# Table of maximum atomic spin moment and distance to the site's neighbours for point defects in crystals that contain vanadium

The table lists the maximum atomic spin moment and distance to the site's neighbours of 12 point defects in crystals that contain vanadium, as calculated with PBEsol in GPAW.

```
crystal   crystal structure                                            defect  max. spin moment of an atom (μB)  mean distance to neighbours (Å)
Rb2KVF6               Fm-3m                                           16.7% O                             0.973                           1.6453
ScVSi2S2               P4mm                        In-doped, cell of 24 atoms                             0.404                           2.6984
VCu3Se4               P-43m                        Zn-doped, cell of 32 atoms                             0.522                           2.4230
VMoO5                  P4/n                                             10% N                             0.467                           1.5820
V3Al                  Pm-3n                                            25% Ga                             0.121                           2.6665
Hf2TiVN4               Cmmm                                            25% Zr                             1.100                           2.1963
NbVO4               P-42_1m                                           12.5% H                             1.892                           2.1132
RbVF3      cubic perovskite                         W-doped, cell of 40 atoms                             2.551                           2.1057
V3Al3N8                  R3                                           12.5% C                             0.191                           1.9066
VFe2Sn              Heusler                                          12.5% Sb                             1.218                           2.5215
V2InC              P6_3/mmc  25% Cl, +1.5% biaxial strain in the (0001) plane                             0.837                           2.5153
VGe3                  Pm-3n                                            25% Hf                             1.555                           2.9098
```

Among the crystals listed, the distance to the site's neighbours is largest for VGe3 with 25% Hf at 2.9098 Å and smallest for VMoO5 with 10% N at 1.5820 Å. No systematic connection between the distance to the site's neighbours and the maximum atomic spin moment can be made out from the values listed.